The table below holds the lattice parameter a, maximum zone-centre phonon frequency without LO shift and minimum direct gap of 15 crystals of space group P2/m that contain oxygen. All values were calculated with PBEsol in VASP.

| crystal | a (Å) | max. phonon at Γ, no LO shift (cm⁻¹) | minimum direct gap (eV) |
|---|---|---|---|
| Mg2ZnCd3O6 | 5.578 | 526 | 0.741 |
| HfGe3O8 | 4.521 | 814 | 1.518 |
| GaInAg2O4 | 5.450 | 624 | 0.416 |
| Si3GeO8 | 4.248 | 944 | 3.838 |
| ScIn3Cu4O8 | 5.702 | 719 | 0.713 |
| SiGe3O8 | 4.364 | 862 | 2.205 |
| Hf2GeSnO8 | 4.710 | 783 | 1.942 |
| SiGe2SnO8 | 4.424 | 845 | 1.718 |
| Hf2TiGeO8 | 4.665 | 799 | 2.195 |
| Hf2SiGeO8 | 4.586 | 858 | 1.735 |
| AlInCu2O4 | 5.409 | 702 | 1.160 |
| Li2GaInO4 | 5.215 | 551 | 2.812 |
| ZrHf2GeO8 | 4.716 | 790 | 2.575 |
| Si3SnO8 | 4.310 | 917 | 2.982 |
| ScInCu2O4 | 5.664 | 671 | 1.419 |

Where the maximum zone-centre phonon frequency without LO shift is higher, the lattice parameter a is mostly smaller. A counterexample is ScIn3Cu4O8, whose maximum zone-centre phonon frequency without LO shift of 719 cm⁻¹ is higher than the 551 cm⁻¹ of Li2GaInO4, while its lattice parameter a, 5.702 Å, is larger than the 5.215 Å found for Li2GaInO4.